### Crystals of space group Fmmm: maximum zone-centre phonon frequency without LO shift, Poisson's ratio and formation energy

The table below lists the maximum zone-centre phonon frequency without LO shift, Poisson's ratio and formation energy of 9 crystals of space group Fmmm, calculated with MACE-MPA-0 in MACE.

```
crystal    max. phonon at Γ, no LO shift (cm⁻¹)  Poisson's ratio  formation energy (eV/atom)
AgW2                                        115           0.3782                        0.43
MnSnBi                                      164           0.2458                        0.09
Ta2Al9W                                     384           0.2346                       -0.28
HfTaSi                                      279           0.2899                       -0.63
K5Sr2P3                                     201           0.2458                       -0.49
CsSnPbCl5                                   236           0.2683                       -1.46
ScTaFe                                      226           0.3738                       -0.07
Hf2W                                        134           0.3818                        0.15
W3Mo2Si10                                   395           0.2263                       -0.42
```

Crystals with a higher maximum zone-centre phonon frequency without LO shift tend to have a lower Poisson's ratio. The tendency does not hold for HfTaSi and MnSnBi. Although the maximum zone-centre phonon frequency without LO shift of HfTaSi is higher (279 cm⁻¹, compared with 164 cm⁻¹), its Poisson's ratio of 0.2899 is higher than the 0.2458 of MnSnBi. Hf2W shows the highest Poisson's ratio, 0.3818, whereas W3Mo2Si10 shows the lowest, 0.2263.